Here are 14 point defects in crystals that contain lithium, each with its maximum shift of a host atom and outward shift of the neighbours. The numbers come from calculations with PBEsol, run in VASP.

\begin{tabular}{lrrrr}
\hline
crystal & crystal structure & defect & max. shift of a host atom (Å) & mean outward shift of neighbours (Å) \\
\hline
Li8P2BrCl & P2/m & Cl-on-P antisite (site 2 of 2), cell of 24 atoms & 0.8 & 0.26 \\
Na2Li2TeSe & R3m & Te vacancy, cell of 23 atoms & 0.6 & -0.07 \\
Li2TiO3 & Immm & Ti-on-Li antisite, cell of 30 atoms & 0.1 & -0.07 \\
Li3VO4 & Pmn2\_1 & V vacancy, cell of 31 atoms & 1.6 & -0.43 \\
LiNbZnO4 & P4\_122 & Li-on-Nb antisite, cell of 28 atoms & 0.3 & 0.02 \\
Li3BN2 & I4\_1/amd & B vacancy, cell of 23 atoms & 0.9 & -0.65 \\
NaLiTaNbO6 & R3 & Nb vacancy, cell of 39 atoms & 0.5 & 0.31 \\
LiFeAs & P4/nmm & Fe vacancy, cell of 23 atoms & 0.1 & -0.09 \\
LiTaO3 & R3c & Ta-on-Li antisite, cell of 40 atoms & 0.2 & 0.01 \\
Li3Sb & Fm-3m & Sb vacancy, cell of 31 atoms & 0.2 & -0.07 \\
LiCu3O2 & R-3m & Li vacancy, cell of 23 atoms & 0.1 & -0.11 \\
LiAg2BrCl2 & P3m1 & Li vacancy, cell of 23 atoms & 0.1 & 0.10 \\
LiFeF3 & P2\_13 & Li vacancy, cell of 39 atoms & 0.2 & 0.20 \\
LiSrH3 & cubic perovskite & Li vacancy, cell of 39 atoms & 0.1 & 0.05 \\
\hline
\end{tabular}

The outward shift of the neighbours and the maximum shift of a host atom do not follow each other in any obvious way. The outward shift of the neighbours spans a range from −0.65 Å for the B vacancy in Li3BN2 to 0.31 Å for the Nb vacancy in NaLiTaNbO6.